Films that contain cobalt compared by net spin moment per atom and mean nearest-neighbour distance

We calculated the net spin moment per atom and mean nearest-neighbour distance of 17 films that contain cobalt with PBEsol, using the unnamed plane-wave code, and collect the values below.

\begin{tabular}{lrrrr}
\hline
crystal & crystal structure & film & net moment per atom (μB) & mean nearest-neighbour distance (Å) \\
\hline
CoNiAg4Sn2(100) & – & 9 Å, Co at the surface & 0.153 & 2.6989 \\
MnCoSn(11-20) & P6\_3/mmc & 8.6 Å & 1.399 & 2.5178 \\
KMnCoAs2(100) & I-4m2 & 5.7 Å & 0.704 & 2.5009 \\
CoCu4(100) & C2/m & 14.6 Å & 0.294 & 2.4621 \\
Ga3Co2Ir(110) & P4/mmm & 6.2 Å & 0.112 & 2.4595 \\
CoRh(10-11) & R-3m & 6.7 Å & 0.964 & 2.4561 \\
MgCo2(10-10) & P6\_3/mmc & 12.3 Å & 0.906 & 2.4475 \\
Al2CoCu(110) & – & 10 Å, Al at the surface & 0.088 & 2.4402 \\
MnAl2Co(110) & P4/mmm & 7.9 Å & 0.683 & 2.4366 \\
FeCo2Pt(110) & Pmmm & 4.2 Å & 1.679 & 2.4312 \\
CoAg(11-20) & WC type & 5.3 Å & 0.883 & 2.4033 \\
AlCo2(11-20) & P-3m1 & 4.0 Å & 0.796 & 2.4001 \\
MnFeCo4(001) & – & 8 Å, Mn at the surface & 2.036 & 2.3936 \\
La2Co3(110) & Cmce & 6.4 Å & 0.336 & 2.3814 \\
Co2Ni2Pt(11-20) & R3m & 5.1 Å & 1.059 & 2.3660 \\
CoRuSiGe(100) & P2\_1 & 9.2 Å & 0.000 & 2.3183 \\
CoNiB(010) & Ima2 & 7.4 Å & 0.227 & 1.9908 \\
\hline
\end{tabular}

At the top of the mean nearest-neighbour distance range stands CoNiAg4Sn2(100) with 2.6989 Å. At the bottom stands CoNiB(010) with 1.9908 Å. Knowing the net spin moment per atom of a crystal here says little about its mean nearest-neighbour distance.